VASP was used with r2SCAN for all entries. The table holds formation energy, mean nearest-neighbour distance and band gap. It covers 20 crystals that contain gallium.

```
crystal       structure  formation energy (eV/atom)  mean nearest-neighbour distance (Å)  band gap (eV)
Li3AlGa2O6        P-31m                     -2.4093                                1.995          5.393
NbGaO4             C2/m                     -2.6142                                1.885          4.035
Ga2BN3               R3                     -0.6204                                1.715          3.014
BaHfGa2O6        P4/mmm                     -2.4673                                2.052          2.267
Ga3InP4           P-43m                     -0.4586                                2.394          1.602
Al4GaSb5           Imm2                     -0.2474                                2.670          1.251
Ca2GaCuTe4        I-42m                     -0.8860                                2.755          1.067
Al2GaSb3           Imm2                     -0.2448                                2.666          1.052
GaAs        zinc blende                     -0.4590                                2.454          0.935
ScGaN2           P4/nmm                     -1.1835                                2.064          0.833
GaCuS2         P6_3/mmc                     -0.4836                                2.208          0.778
Ga4SbAs3         P6_3mc                     -0.3650                                2.482          0.495
GaBi3Br3          Pm-3m                     -0.2343                                3.050          0.000
ScGaGe         P6_3/mmc                     -0.4220                                2.714          0.000
LuGa5Co          P4/mmm                     -0.4438                                2.573          0.000
GaIn2             P-62m                      0.0759                                3.028          0.000
GaSb2AsP2          Imm2                      0.1903                                2.548          0.000
LiGaAg2         Heusler                     -0.2046                                2.727          0.000
Al2GaAuSb4           Cm                     -0.1044                                2.653          0.000
Al2Ga2SbN3           Pm                     -0.6783                                2.002          0.000
```

Among these crystals, GaSb2AsP2 has the highest formation energy. NbGaO4 has the lowest one. The formation energy and the mean nearest-neighbour distance tend to rise together. A higher formation energy usually comes with a larger mean nearest-neighbour distance. Some crystals may not follow. An exception is Ga4SbAs3 compared with Ca2GaCuTe4. Its formation energy is higher: -0.3650 eV/atom versus -0.8860 eV/atom. Its mean nearest-neighbour distance is smaller: 2.482 Å versus 2.755 Å. GaSb2AsP2 and ScGaGe likewise go against the tendency. The formation energy of GaSb2AsP2 is 0.1903 eV/atom, and that of ScGaGe is -0.4220 eV/atom. The higher formation energy belongs to GaSb2AsP2. Even so, GaSb2AsP2 has the smaller mean nearest-neighbour distance. Its value is 2.548 Å, compared with 2.714 Å for ScGaGe. Group the crystals by whether they contain oxygen. The 3 that do average -2.4969 eV/atom in formation energy. The others average -0.3982 eV/atom.